Table of mean nearest-neighbour distance, band gap and electron affinity for films with (100) faces that contain oxygen

Listed below are 6 films with (100) faces that contain oxygen with their mean nearest-neighbour distance, band gap and electron affinity, calculated in the unnamed plane-wave code at the r2SCAN level.

| crystal | crystal structure | film | mean nearest-neighbour distance (Å) | band gap (eV) | electron affinity (eV) |
|---|---|---|---|---|---|
| LaClO(100) | P4/nmm | 6.2 Å | 2.56 | 4.376 | 1.2 |
| ThSO(100) | P4/nmm | 3.9 Å | 2.47 | 3.737 | 3.1 |
| Sr2TaGaO6(100) | I4/m | 8.3 Å | 2.02 | 3.554 | 2.5 |
| LaTaSi2O8(100) | I-4m2 | 10.3 Å | 1.72 | 3.413 | 3.8 |
| V2O5(100) | Pmmn | 3.5 Å | 1.67 | 2.825 | 5.2 |
| TiWO5(100) | Pmn2_1 | 7.6 Å | 1.77 | 2.633 | 4.7 |

Of all entries, V2O5(100) has the largest electron affinity (5.2 eV) and LaClO(100) the smallest electron affinity (1.2 eV). Crystals with a larger electron affinity tend to have a smaller mean nearest-neighbour distance. Compared with Sr2TaGaO6(100), ThSO(100) has a larger electron affinity (3.1 eV against 2.5 eV) but a mean nearest-neighbour distance that is larger (2.47 Å against 2.02 Å). This pair runs against the tendency.